Computed gap between filled and empty levels and substitution energy for a set of arsenic-doped crystals that contain phosphorus

The following table holds results for 14 arsenic-doped crystals that contain phosphorus, namely their gap between filled and empty levels and substitution energy. These were computed with PBEsol in GPAW.

| crystal | crystal structure | defect | gap between filled and empty levels (eV) | substitution energy (eV) |
|---|---|---|---|---|
| In2SbP | P-4m2 | As-doped, cell of 32 atoms | 0.00 | -0.4 |
| Li3P | P6_3/mmc | As-doped, +2% biaxial strain in the (0001) plane, cell of 72 atoms | 0.70 | 0.0 |
| CaCd2P2 | P-3m1 | As-doped, cell of 30 atoms | 0.82 | 0.1 |
| AlIn4P5 | I-4 | As-doped, cell of 30 atoms | 0.98 | 0.1 |
| Al2In2SbP3 | Pm | As-doped, cell of 32 atoms | 0.68 | 0.1 |
| CdGeP2 | I-42d | As-doped, cell of 32 atoms | 0.73 | 0.1 |
| Cu3PSe4 | I-42m | As-doped, cell of 32 atoms | 0.00 | 0.1 |
| ZnGeP2 | I-42d | As-doped, cell of 32 atoms | 1.05 | 0.2 |
| AlGa4P5 | R3m | As-doped, cell of 30 atoms | 1.50 | 0.3 |
| AlP | zinc blende | As-doped, cell of 32 atoms | 1.37 | 0.3 |
| GeP | – | As-doped, sheet, cell of 36 atoms | 0.03 | 1.2 |
| NiSi3P4 | I-42m | As-doped, cell of 32 atoms | 0.00 | 1.5 |
| ZnSnP2 | I-42d | As-doped, cell of 32 atoms | 0.00 | 2.7 |
| BPO4 | I-4 | As-doped, cell of 30 atoms | 5.38 | 3.9 |

The values in the table do not show any clear tendency linking the gap between filled and empty levels with the substitution energy.

Each defect is treated as neutral, and its energy is taken with the pure elements as the source and destination of the exchanged atoms.